Here we look at 18 point defects in crystals that contain aluminium. Their distance to the site's neighbours and change in volume per atom, given in the table, come from calculations with PBE carried out in VASP.

```
crystal     crystal structure                                             defect  mean distance to neighbours (Å)  change in volume (%)
Al5Ga2                   R-3m                                             20% Pb                             3.25                  17.8
Ta3Al5                   Pmmm                                              5% Sn                             2.94                   1.3
Al3CuAg2                 P3m1                         In-doped, cell of 24 atoms                             2.92                   2.4
Al3GaSb2P2                R3m                                           12.5% Te                             2.78                   2.8
AlGa3Sb4                P-43m                         Zn-doped, cell of 32 atoms                             2.65                  -0.5
AlCo3Pt2                 P2/m                                           12.5% Zn                             2.61                  -1.0
YSc3AlN5                  R3m                          S-doped, cell of 30 atoms                             2.50                   3.2
AlGaBiSb                 P3m1  25% Si, +0.75% biaxial strain in the (0001) plane                             2.50                  -2.3
Al6SbAs2P3               P3m1                                             25% Si                             2.48                  -0.2
Al2SbAs                  P3m1                          P-doped, cell of 36 atoms                             2.46                  -0.7
GaAlN2                   P3m1                                           16.7% Si                             2.46                  10.9
YSc3Al2N6                P3m1                                            16.7% C                             2.33                   1.9
LiAlO2               P4_12_12                         Na-doped, cell of 32 atoms                             2.22                   2.8
K2LiAlH6                 R-3m                         Na-doped, cell of 40 atoms                             2.21                   3.5
AlGaB2N4                 P3m1                         Cd-doped, cell of 32 atoms                             2.08                   2.2
AlN                 rock salt                         Ga-doped, cell of 54 atoms                             2.08                   0.6
TaAlPb2O6              P4/mmm                         Ru-doped, cell of 40 atoms                             1.97                  -0.9
Al2O3                     R3m                         Ge-doped, cell of 35 atoms                             1.95                   2.6
```

The change in volume per atom is largest for Al5Ga2 with 20% Pb, at 17.8 %, and smallest for AlGaBiSb with 25% Si, at -2.3 %. The change in volume per atom does not follow the distance to the site's neighbours in any obvious way here. Although the distance to the site's neighbours of Al6SbAs2P3 with 25% Si (2.48 Å) is close to that of GaAlN2 with 16.7% Si (2.46 Å), the two crystals differ clearly in change in volume per atom, with -0.2 % and 10.9 %.